We consider 15 crystals that contain aluminium. Their elastic constant C12 and Poisson's ratio were calculated at the SCAN level with VASP 6.6.1 and are listed in the table.

| crystal | structure | C12 (GPa) | Poisson's ratio |
|---|---|---|---|
| Al2InAsP2 | I-4m2 | 33 | 0.315 |
| Al3SbAs2 | P3m1 | 40 | 0.254 |
| AlAs | wurtzite | 52 | 0.260 |
| Al3BiSbP | P3m1 | 37 | 0.266 |
| SrZrAl2O6 | P4/mmm | 146 | 0.218 |
| CaZrAl2O6 | P4/mmm | 128 | 0.218 |
| YAlO3 | R32 | 157 | 0.307 |
| AlSb | wurtzite | 38 | 0.262 |
| Al4As3P | P-43m | 58 | 0.256 |
| Al2GaAsP2 | I-4m2 | 31 | 0.248 |
| Al4SbAs3 | P-43m | 52 | 0.256 |
| Al2SbAs | P-4m2 | 24 | 0.256 |
| Al2BAsP2 | I-4m2 | 32 | 0.243 |
| AlPd | CsCl type | 152 | 0.336 |
| ZrAl2PbO6 | P4/mmm | 157 | 0.236 |

The Poisson's ratio does not follow the elastic constant C12 in any evident way here. A mean Poisson's ratio of 0.224 is found for the 3 crystals that contain zirconium, compared with 0.272 for the rest.